**Table of maximum atomic spin moment and gap between filled and empty levels: nitrogen vacancies in crystals that contain nitrogen**

I computed the maximum atomic spin moment and gap between filled and empty levels for 11 nitrogen vacancies in crystals that contain nitrogen with LDA, using CP2K, and collect the results in the following table. The structures used here had already been relaxed with PBE.

| crystal | crystal structure | defect | max. spin moment of an atom (μB) | gap between filled and empty levels (eV) |
|---|---|---|---|---|
| AlB2N3 | Cm | N vacancy (next to 1 B), cell of 29 atoms | 0.24 | 0.20 |
| Ca2NF | R-3m | N vacancy, cell of 27 atoms | 0.15 | 0.12 |
| Ge3N4 | I-43d | N vacancy, cell of 27 atoms | 0.18 | 0.00 |
| ZnSiN2 | R3m | N vacancy (next to 1 Si), cell of 27 atoms | 0.26 | 0.00 |
| Si3N4 | P6_3/m | N vacancy (site 1 of 2), cell of 27 atoms | 0.26 | 0.00 |
| ZnAl6SnN8 | Pm | N vacancy (site 4 of 6), cell of 31 atoms | 0.43 | 0.00 |
| Si3Ge3N8 | R3 | N vacancy (next to 3 Ge), cell of 27 atoms | 0.20 | 0.00 |
| AlN | wurtzite | N vacancy, cell of 47 atoms | 0.41 | 0.07 |
| Zr3Ge3N8 | R3 | N vacancy (next to 1 Ge and 2 Zr), cell of 27 atoms | 0.40 | 0.02 |
| SiGe5N8 | I-4 | N vacancy (next to 3 Ge), cell of 27 atoms | 0.40 | 0.00 |
| Al5GaN6 | P31m | N vacancy (site 3 of 3), cell of 35 atoms | 0.32 | 0.00 |

No clear tendency links the gap between filled and empty levels to the maximum atomic spin moment among these crystals. I find the largest maximum atomic spin moment for the N vacancy in ZnAl6SnN8 (0.43 μB) and the smallest for the N vacancy in Ca2NF (0.15 μB).